A table of maximum atomic spin moment, minimum optical phonon frequency and maximum zone-centre phonon frequency without LO shift for crystals of the Cu3Au type

For this part of the report we calculated the maximum atomic spin moment, minimum optical phonon frequency and maximum zone-centre phonon frequency without LO shift of 10 crystals of the Cu3Au type using PBE in VASP, and the results are collected in the table.

| crystal | max. spin moment of an atom (μB) | min. optical phonon at Γ (cm⁻¹) | max. phonon at Γ, no LO shift (cm⁻¹) |
|---|---|---|---|
| FeAg3 | 3.006 | 100.73 | 174 |
| Fe3Pt | 2.720 | 127.20 | 270 |
| CrAl3 | 2.523 | 222.09 | 353 |
| Fe3Sn | 2.382 | 119.92 | 252 |
| Fe3Ge | 2.176 | 165.23 | 273 |
| Fe3Si | 2.113 | 207.96 | 336 |
| CrIr3 | 1.754 | 120.22 | 178 |
| CoCu3 | 1.403 | 165.55 | 245 |
| Ce3Sn | 0.814 | 88.40 | 126 |
| GaNi3 | 0.275 | 170.43 | 268 |

The maximum atomic spin moment ranges from 0.275 μB for GaNi3 up to 3.006 μB for FeAg3. Knowing the maximum atomic spin moment of a crystal in this table does not tell us much about its maximum zone-centre phonon frequency without LO shift. The 5 crystals that contain iron have a mean maximum atomic spin moment of 2.479 μB, compared with 1.354 μB for the others. In Fe3Si 2.113 μB, Fe3Ge 2.176 μB, Fe3Sn 2.382 μB, only one element is replaced, each time by the one below it in the same group, and the maximum atomic spin moment keeps rising.